**Outward shift of the neighbours and density of states near the Fermi level across a set of point defects in crystals that contain silicon**

Using the unnamed code at the r2SCAN level, we computed the outward shift of the neighbours and density of states near the Fermi level of 18 point defects in crystals that contain silicon. The table collects these results.

| crystal | crystal structure | defect | mean outward shift of neighbours (Å) | DOS within 0.4 eV of the Fermi level (states/eV per atom) |
|---|---|---|---|---|
| Ta2W2Si7Ge | Cm | Si vacancy (site 3 of 7), cell of 35 atoms | 0.002 | 0.290 |
| ZrTi3Mo4Si8 | C2 | Ti-on-Mo antisite (next to 6 Si), cell of 32 atoms | 0.059 | 0.584 |
| Cu2SiTe3 | Imm2 | Cu-on-Si antisite, cell of 30 atoms | -0.018 | 0.327 |
| ThSi2 | I4_1/amd | Th vacancy, cell of 29 atoms | -0.026 | 0.609 |
| SiGe2C | P3m1 | Ge-on-Si antisite (next to 4 C), cell of 32 atoms | 0.101 | 0.116 |
| Pt8Si5Ge3 | Cm | Pt-on-Ge antisite (site 2 of 3), cell of 32 atoms | 0.033 | 0.237 |
| WMoSi2Ge2 | Amm2 | W-on-Mo antisite, cell of 36 atoms | 0.002 | 0.147 |
| ZrTi3Si8 | Amm2 | Si vacancy (next to 6 Si, 4 Ti and 2 Zr), cell of 35 atoms | -0.031 | 0.285 |
| TaWSi4 | C2/m | Si-on-W antisite, cell of 36 atoms | 0.066 | 0.211 |
| LaPt3Si | P4mm | Si vacancy, cell of 29 atoms | -0.103 | 0.376 |
| Si3Ge4C | R3m | Si-on-C antisite, cell of 32 atoms | 0.264 | 0.092 |
| TiWSi3C5 | P3m1 | C vacancy (next to 1 Si and 3 Ti), cell of 39 atoms | -0.092 | 0.310 |
| CaAl8Au4Si | P4mm | Au-on-Al antisite (site 1 of 4), cell of 28 atoms | 0.083 | 0.270 |
| CaSi2 | R-3m | Si vacancy (site 2 of 2), cell of 23 atoms | 0.067 | 0.228 |
| Nb10Si6C | P-31m | Nb vacancy (site 2 of 3), cell of 33 atoms | -0.100 | 0.436 |
| TiNb2MoSi8 | C222 | Si vacancy (next to 1 Mo, 3 Nb, 9 Si and 1 Ti), cell of 23 atoms | -0.035 | 0.362 |
| Si5Ge3Sn6 | Cm | Sn-on-Si antisite (next to 2 Si and 2 Sn), cell of 28 atoms | 0.172 | 0.074 |
| TaSi3C4 | Cm | Si vacancy (site 1 of 3), cell of 23 atoms | 0.147 | 0.265 |

Compare the density of states near the Fermi level with the outward shift of the neighbours: where the first is higher, the second is usually smaller. A counterexample is found in the Ti-on-Mo antisite in ZrTi3Mo4Si8 and the Si vacancy in ZrTi3Si8: 0.584 states/eV per atom against 0.285 states/eV per atom in density of states near the Fermi level, so the Ti-on-Mo antisite in ZrTi3Mo4Si8 has the higher density of states near the Fermi level, but 0.059 Å against -0.031 Å in outward shift of the neighbours, so its outward shift of the neighbours is larger. One more exception: the density of states near the Fermi level is higher for the Au-on-Al antisite in CaAl8Au4Si (0.270 states/eV per atom) than for the W-on-Mo antisite in WMoSi2Ge2 (0.147 states/eV per atom), but the outward shift of the neighbours of the Au-on-Al antisite in CaAl8Au4Si, 0.083 Å, is larger than the 0.002 Å found for the W-on-Mo antisite in WMoSi2Ge2. Of the crystals in the table, the Si-on-C antisite in Si3Ge4C has the largest outward shift of the neighbours, 0.264 Å, and the Si vacancy in LaPt3Si has the smallest, -0.103 Å.